Each row is one of 13 crystals that contain rubidium. The columns give the band gap and density. These were calculated in VASP with PBEsol.

<table>
<tr><th>crystal</th><th>band gap (eV)</th><th>density (g/cm³)</th></tr>
<tr><td>Rb2KNaS6 (Cm)</td><td>1.30</td><td>2.7</td></tr>
<tr><td>RbK3F4 (Pm-3m)</td><td>5.75</td><td>2.9</td></tr>
<tr><td>RbNaO2 (Pmmn)</td><td>1.75</td><td>3.4</td></tr>
<tr><td>RbKAl2Br8 (Cmmm)</td><td>2.22</td><td>3.6</td></tr>
<tr><td>RbAlBr4 (P2_1/c)</td><td>2.69</td><td>3.9</td></tr>
<tr><td>Cs2RbCl3 (P-3m1)</td><td>5.07</td><td>3.9</td></tr>
<tr><td>RbKMn2F6 (Fm-3m)</td><td>2.48</td><td>3.9</td></tr>
<tr><td>Rb2GeSnI6 (P4/mmm)</td><td>0.00</td><td>4.3</td></tr>
<tr><td>RbYCdN2 (Ima2)</td><td>0.30</td><td>4.4</td></tr>
<tr><td>RbCrCuN2 (P-4m2)</td><td>0.00</td><td>4.9</td></tr>
<tr><td>RbIn3Se2 (P6/mmm)</td><td>0.00</td><td>5.7</td></tr>
<tr><td>RbCd4As3 (R-3m)</td><td>0.00</td><td>6.0</td></tr>
<tr><td>RbRu4O8 (I4/m)</td><td>0.00</td><td>6.7</td></tr>
</table>

The band gap and the density tend to move in opposite directions. A larger band gap mostly goes with a lower density. One exception is Cs2RbCl3. It has a larger band gap than Rb2KNaS6 (5.07 eV against 1.30 eV), but a higher density (3.9 g/cm³ against 2.7 g/cm³). The density ranges from 2.7 g/cm³ for Rb2KNaS6 to 6.7 g/cm³ for RbRu4O8.